The table below lists the density and mean nearest-neighbour distance of 10 crystals that contain oxygen, calculated with LDA in SIESTA. With LDA, calculated volumes are usually slightly too small, and the densities correspondingly slightly too high.

```
crystal,structure,density (g/cm³),mean nearest-neighbour distance (Å)
Ga2O3,C2/m,6.03,1.86
CaMnO3,Pnma,4.79,1.96
TiFe2O4,spinel,5.16,1.90
Ti2NbWO8,Pm,6.50,1.94
IrRuO4,I4_1md,9.74,1.93
MnNiAs2O6,R3m,5.30,1.89
PbZrO3,Amm2,8.13,2.10
SiO2,fluorite,4.34,1.95
TaV2BiO10,Pm,5.81,1.82
LiTa2AgO6,R3,8.58,1.98
```

No clear trend connects the mean nearest-neighbour distance with the density among these crystals. Ti2NbWO8 and IrRuO4 have nearly the same mean nearest-neighbour distance, 1.94 Å and 1.93 Å, but clearly different values of density, 6.50 g/cm³ and 9.74 g/cm³. Of all entries, PbZrO3 shows the largest mean nearest-neighbour distance and TaV2BiO10 the smallest, with values of 2.10 Å and 1.82 Å.